**Calculated mean nearest-neighbour distance and band gap of crystals that contain tungsten**

The 6 crystals that contain tungsten in the following table are characterised by their mean nearest-neighbour distance and band gap, each value being the result of a calculation with rev-vdW-DF2 in VASP.

```
crystal          mean nearest-neighbour distance (Å)  band gap (eV)
WSiGe2O8 (P3)                                  1.721          3.120
WTeSe (Pm)                                     2.611          0.771
W3MoSeS7 (P3m1)                                2.426          0.579
ReWTe3S (P3m1)                                 2.621          0.000
PdWSe4 (P2/m)                                  2.532          0.000
WTeSe (P3m1)                                   2.623          0.000
```

The mean nearest-neighbour distance and the band gap tend to run in opposite directions: where the mean nearest-neighbour distance is larger, the band gap is mostly smaller. A departure from this tendency is seen for WTeSe (Pm) and W3MoSeS7. Of the two, WTeSe (Pm) has the larger mean nearest-neighbour distance, 2.611 Å compared with 2.426 Å, whereas its band gap, 0.771 eV, is larger than the 0.579 eV of W3MoSeS7.